**Tabulated band gaps for crystals of space group I-4m2**

Here we turn to 6 crystals of space group I-4m2. Their band gaps, as listed in the table, come from calculations with LDA performed in VASP. The structures used here are those obtained from a preceding relaxation with r2SCAN. Unlike the other columns, the mean atomic mass requires no calculation, since it is fixed by the formula.

```
crystal     band gap (eV)  mean atomic mass (u)
GeBi2Te4            0.000                 143.0
LuCoCuP2            0.000                  71.9
TiTa2NbGe4          0.000                  99.1
Al3Ga2Sb5           0.515                  82.9
Al3Ga2As5           1.029                  59.5
Al3Ga2P5            1.462                  37.5
```

The series Al3Ga2P5 1.462 eV, Al3Ga2As5 1.029 eV, Al3Ga2Sb5 0.515 eV descends one group of the periodic table, and the band gap decreases steadily along it. Crystals with a higher mean atomic mass tend to have a smaller band gap. The tendency is not without exceptions. Thus Al3Ga2Sb5 has a higher mean atomic mass than LuCoCuP2 (82.9 u against 71.9 u), yet its band gap is larger: 0.515 eV compared with 0.000 eV. Of the crystals listed, 3 contain gallium. Their mean band gap is 1.002 eV, against 0.000 eV for the remainder. With LDA, calculated band gaps usually fall below the measured values.